Here we give the maximum gap near the Fermi level and outward shift of the neighbours for 10 point defects in crystals that contain hafnium. These are calculated values, obtained with PBEsol in VASP 6.6.1.

| crystal | crystal structure | defect | max. gap near the Fermi level (eV) | mean outward shift of neighbours (Å) |
|---|---|---|---|---|
| Zr2HfTiO8 | I-4 | Hf-on-Zr antisite (4-fold site), cell of 24 atoms | 3.4 | 0.0 |
| Ba2Hf7O16 | R-3 | O vacancy (site 1 of 4), cell of 24 atoms | 2.2 | -0.1 |
| BaSrZrHfO6 | P4/mmm | Hf-on-Zr antisite, cell of 40 atoms | 3.3 | 0.0 |
| HfSnO4 | Cmmm | O vacancy (next to 2 Hf and 1 Sn), cell of 23 atoms | 2.1 | -0.1 |
| HfSi3O8 | C2 | O vacancy (site 2 of 4), cell of 23 atoms | 4.8 | -0.3 |
| ZrHf2TiO8 | P-42m | Ti-on-Hf antisite, cell of 24 atoms | 2.7 | 0.0 |
| Sr2HfSnO6 | I4/m | O vacancy (6-fold site), cell of 29 atoms | 2.4 | -0.1 |
| HfZn2SnO6 | R3 | Sn-on-Hf antisite, cell of 40 atoms | 2.2 | 0.0 |
| HfO2 | P2_1/c | O vacancy (3-fold site), cell of 23 atoms | 2.8 | 0.0 |
| HfTiO4 | P2_12_12 | Ti vacancy, cell of 23 atoms | 2.3 | 0.2 |

No clear relation between outward shift of the neighbours and maximum gap near the Fermi level shows up in this table. The 3 crystals that contain tin have a mean maximum gap near the Fermi level of 2.2 eV, compared with 3.1 eV for the rest.